For 9 crystals that contain titanium we calculated the densities of states near the Fermi level with optB88-vdW, using CP2K, and the results are collected in the table below. All structures were relaxed with PBE before these calculations. Unlike the other columns, the mean atomic mass comes straight from the chemical formula and was not calculated.

```
crystal           mean atomic mass (u)  DOS within 0.2 eV of the Fermi level (states/eV per atom)
TiTa2W2 (Cm)                    155.49                                                       1.12
Ti5Te4 (I4/m)                    83.30                                                       0.78
Hf3TiN4 (I4/mmm)                 79.92                                                       0.36
TiGe2 (Fddd)                     64.38                                                       0.37
HfTiSi4 (F222)                   56.45                                                       0.36
TiNbSi4 (F222)                   42.19                                                       0.26
Ti2Si3Ge (C2)                    42.10                                                       0.38
Ti2NbN3 (P-3m1)                  38.44                                                       0.46
Ti3CN2 (P-3m1)                   30.60                                                       0.39
```

The mean atomic mass does not follow the density of states near the Fermi level in any evident way here. Of all the crystals listed, TiTa2W2 has the highest density of states near the Fermi level (1.12 states/eV per atom) and TiNbSi4 the lowest (0.26 states/eV per atom). The mean density of states near the Fermi level is 0.33 states/eV per atom among the 3 crystals that contain silicon and 0.58 states/eV per atom among those that do not.